Crystals that contain aluminium: formation energy and band gap

Each of the 15 crystals that contain aluminium in the table was calculated with PBE in ABINIT 10.8.3, and the table gives the resulting formation energy and band gap.

| crystal | formation energy (eV/atom) | band gap (eV) |
|---|---|---|
| RbAlGeO4 (P6_3) | −2.2421 | 3.813 |
| Al5InN6 (R3) | −1.1152 | 2.840 |
| ScAl2GaN4 (Pm) | −1.1703 | 3.097 |
| YAl4GaN6 (P3m1) | −1.1327 | 2.422 |
| AlAg (R-3m) | −0.0492 | 0.000 |
| ZrAl2 (P6/mmm) | −0.4442 | 0.000 |
| AlCu2Ru (F-43m) | −0.1556 | 0.000 |
| Al2O3 (R3m) | −2.8875 | 3.976 |
| AlBiO3 (cubic perovskite) | −1.9719 | 1.531 |
| ScAl3 (Cu3Au type) | −0.4585 | 0.000 |
| Al2GaP2N (I-4m2) | −0.5899 | 0.366 |
| Al2SbP (F-43m) | −0.3161 | 0.309 |
| ScAlInN3 (P2_1/m) | −0.8330 | 1.733 |
| ScAlCu2O4 (P-3m1) | −2.1328 | 1.759 |
| Al2GaP3 (I-4m2) | −0.5661 | 1.650 |

There is a general tendency for a larger band gap to go with a lower formation energy. A departure from this pattern is seen for Al5InN6 and AlBiO3. Their band gaps are 2.840 eV and 1.531 eV, so Al5InN6 has the larger band gap, but the formation energies are −1.1152 eV/atom and −1.9719 eV/atom, so the formation energy of Al5InN6 is higher. Although the band gap of ScAlInN3 (1.733 eV) is close to that of ScAlCu2O4 (1.759 eV), the two differ noticeably in formation energy, with −0.8330 eV/atom against −2.1328 eV/atom.